# Table of mean nearest-neighbour distance and minimum direct gap: crystals of three elements

The table lists the mean nearest-neighbour distance and minimum direct gap of 9 crystals of three elements, calculated with r2SCAN in VASP. The column of mean atomic mass is taken from the formula alone.

```
crystal  structure  mean nearest-neighbour distance (Å)  mean atomic mass (u)  minimum direct gap (eV)
AlBN2       Pmc2_1                               1.6589                 16.45                    5.240
Al2GaN3       C222                               1.8997                 27.62                    3.827
B3SbP2      Cmc2_1                               1.9984                 36.02                    0.735
MgZn4O5       Imm2                               1.9689                 36.58                    1.552
CsClO3        Pnma                               1.8198                 43.27                    6.153
Ca2SeS        R-3m                               2.8953                 47.80                    3.379
CdPbO3         R-3                               2.1730                 73.52                    0.253
BaHgO2        R-3m                               2.1611                 92.48                    3.079
KBaI3          R-3                               3.4556                111.43                    4.741
```

Of all entries, KBaI3 has the largest mean nearest-neighbour distance, at 3.4556 Å, while AlBN2 has the smallest, at 1.6589 Å. Crystals with a higher mean atomic mass mostly have a larger mean nearest-neighbour distance as well. Compare CsClO3 and B3SbP2: the mean atomic mass is 43.27 u against 36.02 u, so higher for CsClO3, but the mean nearest-neighbour distance of CsClO3, 1.8198 Å, is smaller than the 1.9984 Å of B3SbP2.